For 13 crystals of four elements, we calculated the effective electron mass and band gap with r2SCAN, using GPAW, and the results are collected in the table below. The calculations start from structures that had already been relaxed with LDA. The mean atomic mass listed here is fixed by the formula and is therefore not an outcome of the calculations.

```
crystal      structure  electron mass (mₑ)  mean atomic mass (u)  band gap (eV)
Al2In2SbAs3         Pm                0.09                    79           0.98
Al3In3As5P        P3m1                0.10                    69           1.16
Ga4Sb2PN           I-4                0.10                    71           0.77
Ga5InAs3P3        P3m1                0.18                    65           0.68
Al2In2As3P          Pm                0.21                    67           1.34
NaAg2PS4         P-42c                0.28                    50           1.82
B3AsPN            P3m1                0.30                    25           0.44
RbKIBr             R3m                0.35                    83           4.66
NaAlSeS            R3m                0.39                    40           2.30
LuAlGa2S6           R3                0.40                    53           1.50
CsKH2F4           I422                0.53                    31           7.41
K2SnAs2S6          P-3                0.57                    49           1.75
Ba2ZrTiO6        Fm-3m                0.62                    51           2.90
```

Crystals with a larger effective electron mass tend to have a larger band gap as well. The trend does not hold for B3AsPN and Al3In3As5P. Although the effective electron mass of B3AsPN, 0.30 mₑ, is larger than that of Al3In3As5P, 0.10 mₑ, its band gap is smaller, at 0.44 eV against 1.16 eV. The band gap ranges from 0.44 eV for B3AsPN up to 7.41 eV for CsKH2F4. The mean band gap is 4.61 eV among the 3 crystals that contain potassium and 1.39 eV among the rest.

Some of these crystals exist only on paper, and calculations of this kind cannot show whether all of them can be made.